### Calculated minimum direct gap, volume per atom and density of crystals that contain bromine

The table below holds the minimum direct gap, volume per atom and density of 14 crystals that contain bromine, obtained from PBE calculations performed in GPAW.

| crystal | structure | minimum direct gap (eV) | volume per atom (Å³) | density (g/cm³) |
|---|---|---|---|---|
| Na2BrF | Pmmn | 3.264 | 20.27 | 3.0 |
| CsGeBr3 | R3m | 1.469 | 38.73 | 3.8 |
| CsTlBr3 | Fm-3m | 1.026 | 41.61 | 4.6 |
| CsRbBr8 | Pc | 2.070 | 41.31 | 3.4 |
| Cs2Cd2Br3Cl3 | P-6m2 | 3.145 | 35.08 | 4.0 |
| NbBrO2 | P4/mmm | 1.477 | 19.95 | 4.3 |
| KNaBr2F8 | I422 | 3.015 | 17.16 | 3.0 |
| K2BrCl | R-3m | 4.499 | 34.63 | 2.3 |
| K6BrCl5 | P2/m | 4.720 | 32.91 | 2.1 |
| CdBiS2Br | C2/m | 1.715 | 26.03 | 5.9 |
| Na2Tl2PBr | P4mm | 0.406 | 30.22 | 5.2 |
| CsRbSnBr6 | F-43m | 1.388 | 38.21 | 3.9 |
| CsSrBr3 | P1 | 4.405 | 43.77 | 3.5 |
| Li4Br3Cl | Pm-3m | 5.189 | 20.01 | 3.1 |

Crystals with a larger minimum direct gap tend to have a lower density. Compared with CsRbSnBr6, CdBiS2Br has a larger minimum direct gap, 1.715 eV against 1.388 eV, and nevertheless a higher density, 5.9 g/cm³ against 3.9 g/cm³. The mean density is 2.5 g/cm³ among the 3 crystals that contain potassium and 4.1 g/cm³ among the others. At the extremes of density lie CdBiS2Br, with 5.9 g/cm³, and K6BrCl5, with 2.1 g/cm³.

A slight overestimate of volume is common with PBE. The resulting densities therefore lie a little below experiment.